Here we have 8 crystals of two elements. Their shear modulus, birefringence and refractive index were computed with PBE, using the unnamed plane-wave code.

| crystal | structure | shear modulus (GPa) | birefringence, extraordinary less ordinary index | long-wavelength refractive index |
|---|---|---|---|---|
| KF | rock salt | 16.67 | 0.000 | 1.4 |
| MgSe | rock salt | 41.45 | 0.000 | 2.6 |
| SiO2 | P3_221 | 41.65 | 0.009 | 1.6 |
| GaN | zinc blende | 102.63 | 0.000 | 2.5 |
| HfO2 | fluorite | 109.74 | 0.000 | 2.3 |
| SiC | P6_3mc | 185.31 | 0.056 | 2.7 |
| SiC | R3m | 185.71 | 0.049 | 2.7 |
| BN | wurtzite | 381.87 | 0.037 | 2.2 |

- As a rule, crystals with a higher shear modulus here also have a higher birefringence, though not every pair follows it.
- The tendency does not hold for HfO2 and SiO2. The shear modulus is 109.74 GPa for HfO2 and 41.65 GPa for SiO2, while the birefringence is 0.000 and 0.009 respectively, so the birefringence of HfO2 is lower.
- Of all entries, BN has the highest shear modulus, at 381.87 GPa, and KF the lowest, at 16.67 GPa.